The table below lists the ionisation energy, surface energy and electron affinity of 10 films with (100) faces that contain oxygen, all calculated with PBE in VASP.

| crystal | crystal structure | film | ionisation energy (eV) | surface energy (J/m²) | electron affinity (eV) |
|---|---|---|---|---|---|
| NaTaO3(100) | Cmcm | 3.6 Å | 6.5 | 0.37 | 3.65 |
| LuYV2O8(100) | I-4m2 | 7.1 Å | 7.4 | 0.49 | 4.37 |
| RbAlO2(100) | Pna2_1 | 8.5 Å | 3.1 | 0.65 | 0.81 |
| TiO2(100) | C2/m | 11.8 Å | 7.5 | 0.69 | 4.69 |
| SrCu2O3(100) | Pmmn | 4.0 Å | 4.5 | 0.81 | 4.47 |
| Sr2HfSnO6(100) | I4/m | 5.8 Å | 5.4 | 0.97 | 2.52 |
| SrHfO3(100) | I4/mcm | 5.8 Å | 5.3 | 1.03 | 1.78 |
| GeO2(100) | Pbcn | 8.8 Å | 8.4 | 1.33 | 6.70 |
| ScAlO3(100) | C2/m | 10.6 Å | 7.3 | 1.57 | 4.48 |
| Mg5ZnO6(100) | C2/m | 4.5 Å | 3.9 | 2.23 | 3.39 |

If the crystals are compared in pairs, the one with the higher ionisation energy mostly has the larger electron affinity too. An exception is found in NaTaO3(100) and SrCu2O3(100), where the crystal with the higher ionisation energy, NaTaO3(100) (6.5 eV against 4.5 eV), has the smaller electron affinity, 3.65 eV against 4.47 eV. The largest electron affinity in the table belongs to GeO2(100) (6.70 eV), the smallest to RbAlO2(100) (0.81 eV).